The table gives the density of states near the Fermi level and defect formation energy calculated for 11 point defects in crystals that contain sulfur. The calculations were performed with VASP at the PBE+D3(BJ) level.

| crystal | crystal structure | defect | DOS within 0.4 eV of the Fermi level (states/eV per atom) | defect formation energy (eV) |
|---|---|---|---|---|
| Sb2AsS2 | C2/m | S-on-As antisite, cell of 30 atoms | 0.122 | −0.1 |
| VWS4 | P-6m2 | S vacancy (next to 3 V), cell of 23 atoms | 0.246 | 2.1 |
| Sn2TeSeS2 | P3m1 | Sn vacancy (next to 3 Se and 3 Te), −0.75% biaxial strain in the (0001) plane, cell of 23 atoms | 0.253 | 1.8 |
| TaMoSe2S2 | P-6m2 | Cu interstitial, cell of 25 atoms | 0.267 | 0.1 |
| NbSnS4 | P2/m | Sn-on-S antisite (next to 2 Nb and 1 Sn), cell of 24 atoms | 0.268 | 0.6 |
| NbVW2S8 | P3m1 | S vacancy (site 1 of 8), cell of 35 atoms | 0.329 | 3.6 |
| TiMo3S8 | P-6m2 | Mo vacancy (site 2 of 2), cell of 35 atoms | 0.380 | 6.9 |
| NbWMo2S8 | Pmm2 | S-on-Mo antisite (site 1 of 2), cell of 24 atoms | 0.382 | 5.6 |
| LiTi3S6 | P-3m1 | Li-on-S antisite (site 3 of 3), cell of 40 atoms | 0.444 | 3.8 |
| Hf3NbS8 | P2/m | Hf vacancy (site 1 of 3), cell of 23 atoms | 0.556 | 8.8 |
| V2TeSeS2 | P3m1 | S vacancy (site 3 of 4), cell of 35 atoms | 0.665 | 1.9 |

The highest density of states near the Fermi level in the table is found for the S vacancy in V2TeSeS2 (0.665 states/eV per atom), and the lowest for the S-on-As antisite in Sb2AsS2 (0.122 states/eV per atom). In most cases, the density of states near the Fermi level is higher where the defect formation energy is higher. A deviation is observed for the Mo vacancy in TiMo3S8 compared with the S vacancy in V2TeSeS2. Its defect formation energy is higher (6.9 eV against 1.9 eV), but its density of states near the Fermi level (0.380 states/eV per atom) is lower than that of the S vacancy in V2TeSeS2 (0.665 states/eV per atom). Another deviation is observed for the S vacancy in VWS4, whose defect formation energy is higher than that of the Sn-on-S antisite in NbSnS4 (2.1 eV versus 0.6 eV). Nevertheless, the density of states near the Fermi level obtained for the S vacancy in VWS4, 0.246 states/eV per atom, is lower than the 0.268 states/eV per atom found for the Sn-on-S antisite in NbSnS4.

All defects are neutral, and their energies refer to atoms exchanged with the pure elements.